For 9 crystals of space group I4/mmm, we calculated the Fermi velocity, c-axis product of resistivity and mean free path and basal-plane Drude plasma energy with r2SCAN, using the unnamed plane-wave code. The results are collected in the table below. We did not relax the structures with the same method: that step was done with PBEsol.

```
crystal,mean Fermi velocity (×10⁵ m/s),c-axis product of resistivity and mean free path (×10⁻¹⁶ Ω m²),basal-plane Drude plasma energy (eV)
RbO2,1.061,7.45,1.527
RbS2,2.566,9.71,1.954
RbSe2,2.905,10.56,1.996
RbN2,3.445,10.74,2.942
TaNi2,4.523,16.18,4.493
NiCu2Ag,6.185,7.87,5.761
Ti2InCu,3.588,12.41,5.843
Ti2AlPt,3.594,11.82,5.967
YC2,9.736,8.03,6.551
```

As a rule, the basal-plane Drude plasma energy tends to be higher where the Fermi velocity is higher. Compare TaNi2 and Ti2InCu: TaNi2 has a higher Fermi velocity, 4.523 ×10⁵ m/s against 3.588 ×10⁵ m/s, and still its basal-plane Drude plasma energy of 4.493 eV is lower than the 5.843 eV of Ti2InCu. A further exception is NiCu2Ag compared with Ti2AlPt. The Fermi velocity of NiCu2Ag is higher (6.185 ×10⁵ m/s versus 3.594 ×10⁵ m/s), while its basal-plane Drude plasma energy is lower (5.761 eV versus 5.967 eV). The mean basal-plane Drude plasma energy is 2.105 eV among the 4 crystals that contain rubidium and 5.723 eV among all others. Of all entries, YC2 has the highest basal-plane Drude plasma energy (6.551 eV), while RbO2 has the lowest (1.527 eV).